This brief records the formation energy and mean nearest-neighbour distance calculated for 12 crystals of space group P-42_1m. All values came from r2SCAN calculations run in VASP.

| crystal | formation energy (eV/atom) | mean nearest-neighbour distance (Å) |
|---|---|---|
| Au3Se2 | 0.15 | 2.59 |
| WO3 | -2.31 | 1.80 |
| Ta2PdO6 | -2.41 | 1.93 |
| GaAgTe2 | -0.09 | 2.81 |
| HfSnS4 | -1.00 | 2.51 |
| IrRuO4 | -1.09 | 1.95 |
| MgBi2O6 | -1.32 | 2.06 |
| TaWO4 | -2.45 | 2.00 |
| AgInTe2 | -0.22 | 2.88 |
| NbWO4 | -2.44 | 2.00 |
| TiRuO4 | -2.23 | 1.93 |
| NaSn5 | -0.07 | 2.91 |

A higher formation energy tended to go with a larger mean nearest-neighbour distance. WO3 (formation energy -2.31 eV/atom, mean nearest-neighbour distance 1.80 Å) and TaWO4 (formation energy -2.45 eV/atom, mean nearest-neighbour distance 2.00 Å) did not fit: the crystal with the higher formation energy had the smaller mean nearest-neighbour distance. The 7 crystals that contain oxygen had a mean formation energy of -2.04 eV/atom. The others had a mean of -0.25 eV/atom.